**Calculated bulk modulus and volume per atom of crystals of three elements**

For this exercise, the bulk modulus and volume per atom of 11 crystals of three elements were calculated with PBEsol+U, using the unnamed plane-wave code, and collected in the table below.

| crystal | structure | bulk modulus (GPa) | volume per atom (Å³) |
|---|---|---|---|
| TiSiO4 | Cmmm | 257 | 9.1 |
| TiSiO4 | F-43m | 116 | 20.7 |
| V4N3O | Pm-3m | 315 | 8.6 |
| ScAgO2 | R-3m | 138 | 13.5 |
| SrCeO3 | P3m1 | 113 | 15.1 |
| LiCuS | half-Heusler | 72 | 14.0 |
| ScAuO2 | R-3m | 150 | 13.5 |
| Zn2TeSe | P3m1 | 55 | 25.3 |
| CuScO2 | R-3m | 145 | 12.6 |
| MgZnSe2 | P3m1 | 54 | 24.3 |
| SnSiO4 | F-43m | 110 | 22.4 |

Crystals with a higher bulk modulus mostly had a smaller volume per atom, though the tendency was not strict. Comparing TiSiO4 (F-43m) with LiCuS gave a counterexample. The bulk modulus of TiSiO4 (F-43m), 116 GPa, was higher than that of LiCuS, 72 GPa, whereas its volume per atom, 20.7 Å³, was larger than the 14.0 Å³ found for LiCuS. We split the table into the 8 crystals that contain oxygen and the others. The mean volume per atom was 14.4 Å³ for the first group and 21.2 Å³ for the second.